For 11 films that contain carbon, the ionisation energy, electron affinity and band gap were computed with PBE, using GPAW 26.7.0. The results are given in the table.

| crystal | crystal structure | film | ionisation energy (eV) | electron affinity (eV) | band gap (eV) |
|---|---|---|---|---|---|
| Li2CO3(001) | C2/c | 11.5 Å | 5.861 | 0.735 | 5.13 |
| CaPbB4C4(100) | I422 | 10.8 Å | 4.637 | 4.046 | 0.59 |
| SrC2(110) | I4/mmm | 5.8 Å | 4.633 | 2.637 | 2.00 |
| Si2CN4(100) | Aea2 | 11.1 Å | 6.574 | 2.829 | 3.75 |
| KCaCO3F(11-20) | P-6m2 | 7.7 Å | 5.662 | 1.865 | 3.80 |
| SiC(110) | zinc blende | 20.1 Å, H-capped | 5.048 | 3.506 | 1.54 |
| SiSnC2(110) | I-42d | 6.7 Å | 4.991 | 4.472 | 0.52 |
| In2TeC(11-20) | R3m | 4.0 Å | 5.011 | 3.962 | 1.05 |
| Si2GeC(110) | Pmc2_1 | 12.0 Å | 4.935 | 4.076 | 0.86 |
| HfSiC2(11-20) | P3m1 | 8.3 Å | 3.617 | 2.895 | 0.72 |
| AlAuC2N4(010) | C2/m | 7.9 Å | 5.652 | 3.338 | 2.31 |

Si2CN4(100) has the highest ionisation energy in the table (6.574 eV), and HfSiC2(11-20) the lowest (3.617 eV). Crystals with a larger band gap mostly have a higher ionisation energy as well, though this is a tendency and not a strict rule. SrC2(110) and SiSnC2(110) go against this trend. SrC2(110) has the larger band gap of the two (2.00 eV against 0.52 eV), yet its ionisation energy (4.633 eV) is lower than that of SiSnC2(110) (4.991 eV).